Below are LDA values of mean nearest-neighbour distance, band gap and surface energy for 13 films that contain lead, all calculated with VASP.

| crystal | crystal structure | film | mean nearest-neighbour distance (Å) | band gap (eV) | surface energy (J/m²) |
|---|---|---|---|---|---|
| Ti3Pb(0001) | P6_3/mmc | 9.4 Å | 2.7495 | 0.00 | 1.640 |
| SiPbC2(11-20) | P3m1 | 5.1 Å | 1.8405 | 0.30 | 1.071 |
| SiPbO4(100) | Pmn2_1 | 7.5 Å | 1.8581 | 0.00 | 1.041 |
| Ca2Au2Pb(100) | P4/mbm | 11.7 Å | 2.8889 | 0.00 | 0.985 |
| Pb2SeS(11-20) | R3m | 6.3 Å | 2.6764 | 0.39 | 0.611 |
| PbS(11-20) | NiAs type | 12.2 Å | 2.7830 | 0.43 | 0.478 |
| CoAuPb4(100) | I422 | 6.9 Å | 2.6505 | 0.00 | 0.462 |
| PbSe(110) | rock salt | 8.7 Å | 2.8255 | 0.90 | 0.446 |
| SnPbSb2(11-20) | P-6m2 | 7.7 Å | 2.9111 | 0.00 | 0.415 |
| CdPbTeSe(11-20) | R3m | 8.5 Å | 2.7294 | 0.83 | 0.397 |
| Na3Pb2(010) | Cmmm | 5.3 Å | 3.1810 | 0.00 | 0.391 |
| SnPbTe2(11-20) | R-3m | 4.5 Å | 2.9374 | 0.72 | 0.333 |
| CsPbBr3(010) | Pnma | 4.5 Å | 2.9790 | 3.11 | 0.190 |

The mean nearest-neighbour distance is largest for Na3Pb2(010), at 3.1810 Å, and smallest for SiPbC2(11-20), at 1.8405 Å. The surface energy is usually lower where the mean nearest-neighbour distance is larger. Compared with CdPbTeSe(11-20), Ca2Au2Pb(100) has a larger mean nearest-neighbour distance (2.8889 Å versus 2.7294 Å) and yet a higher surface energy (0.985 J/m² versus 0.397 J/m²). Ti3Pb(0001) and CoAuPb4(100) likewise deviate from the trend. With 2.7495 Å, the mean nearest-neighbour distance of Ti3Pb(0001) is larger than the 2.6505 Å of CoAuPb4(100), but the surface energy of Ti3Pb(0001) is higher: 1.640 J/m² against 0.462 J/m². For Ca2Au2Pb(100) and SnPbTe2(11-20), the mean nearest-neighbour distance is almost the same, 2.8889 Å and 2.9374 Å, whereas the surface energy is clearly different, 0.985 J/m² and 0.333 J/m².